For 12 crystals that contain hafnium, the volume per atom, formation energy and density given below were calculated with PET-OMat-S in UPET. The mean atomic mass requires no calculation, since the formula alone fixes it.

| crystal | structure | mean atomic mass (u) | volume per atom (Å³) | formation energy (eV/atom) | density (g/cm³) |
|---|---|---|---|---|---|
| Hf8Cr | I4/mmm | 164.44 | 21.208 | 0.177 | 12.87 |
| Zr2Hf3 | C2/m | 143.58 | 22.790 | 0.001 | 10.46 |
| ZrHf | CsCl type | 134.86 | 22.481 | 0.148 | 9.96 |
| ZrHfSe4 | Cmmm | 97.60 | 26.700 | -1.189 | 6.07 |
| HfTaN2 | P4/mmm | 96.86 | 11.196 | -1.357 | 14.37 |
| HfSeS | Cm | 96.51 | 24.708 | -1.454 | 6.49 |
| Hf4Ta3VSi8 | Pmm2 | 95.78 | 16.672 | -0.345 | 9.54 |
| Hf6NbC4N3 | R3m | 89.57 | 12.080 | -1.260 | 12.31 |
| Zr7HfS4 | Cm | 78.77 | 20.254 | -1.069 | 6.46 |
| HfTi3Si4 | Pmc2_1 | 54.30 | 15.566 | -0.765 | 5.79 |
| HfSiGeSn3N8 | Pm | 53.39 | 15.133 | -0.278 | 5.86 |
| HfCr2AlN4 | P2/m | 45.69 | 9.525 | -0.958 | 7.96 |

At the top of the volume per atom scale stands ZrHfSe4 with 26.700 Å³, at the bottom HfCr2AlN4 with 9.525 Å³. Crystals with a higher mean atomic mass tend to have a larger volume per atom as well. One departure from this trend concerns HfTaN2 and Zr7HfS4. Although the mean atomic mass of HfTaN2 is higher (96.86 u versus 78.77 u), its volume per atom is smaller (11.196 Å³ versus 20.254 Å³).